# Results for crystals that contain ruthenium: Grüneisen parameter, longitudinal speed of sound and mean nearest-neighbour distance

Collected below are the Grüneisen parameter, longitudinal speed of sound and mean nearest-neighbour distance of 18 crystals that contain ruthenium, obtained from PET-OMAD-S calculations carried out with UPET 0.3.1. The mean atomic mass is not a calculated result. It follows directly from the chemical formula.

| crystal | Grüneisen parameter at 300 K | longitudinal speed of sound (km/s) | mean atomic mass (u) | mean nearest-neighbour distance (Å) |
|---|---|---|---|---|
| Sr2RuH6 (Fm-3m) | 1.38 | 4.48 | 31.37 | 1.92 |
| Al2Ru (Fddd) | 1.61 | 6.84 | 51.68 | 2.57 |
| AlRu (NiAs type) | 1.65 | 5.69 | 64.03 | 2.56 |
| Al4RuOs (Cmmm) | 1.69 | 6.34 | 66.54 | 2.59 |
| TiRu4Si3 (Im-3m) | 2.10 | 6.89 | 67.05 | 2.54 |
| TiAlRu2 (Heusler) | 1.74 | 6.27 | 69.25 | 2.61 |
| RuAsS (P2_1/c) | 1.30 | 6.34 | 69.35 | 2.33 |
| Ti3Ru4Si (Im-3m) | 1.84 | 6.71 | 72.00 | 2.60 |
| Al3NiIrRu (P4mm) | 1.86 | 5.99 | 72.15 | 2.53 |
| LaYRu4Si4 (Cmmm) | 1.12 | 5.60 | 74.44 | 2.53 |
| Ga2Ru (Fddd) | 2.00 | 5.37 | 80.17 | 2.55 |
| ScZrRu2 (P4/mmm) | 1.66 | 5.47 | 84.58 | 2.77 |
| TiNbRu6 (P4/mmm) | 2.72 | 6.05 | 93.40 | 2.69 |
| AgRu3 (P4/mmm) | 2.50 | 5.71 | 102.77 | 2.64 |
| RuWSi (half-Heusler) | 2.06 | 5.42 | 104.33 | 2.50 |
| LuTiRu2 (Heusler) | 1.87 | 4.72 | 106.24 | 2.74 |
| In2Ru (Fddd) | 2.18 | 4.34 | 110.24 | 2.78 |
| PtRu2 (CdI2 type) | 2.30 | 5.64 | 132.41 | 2.61 |

Crystals with a larger Grüneisen parameter tend to have a higher mean atomic mass as well. A comparison of TiRu4Si3 with ScZrRu2 runs the other way. With 2.10 against 1.66, the Grüneisen parameter of TiRu4Si3 is larger, while its mean atomic mass, 67.05 u against 84.58 u, is lower. Replacing one element by the next member below it in the same group, as in Al2Ru 1.61, Ga2Ru 2.00, In2Ru 2.18, raises the Grüneisen parameter at every step.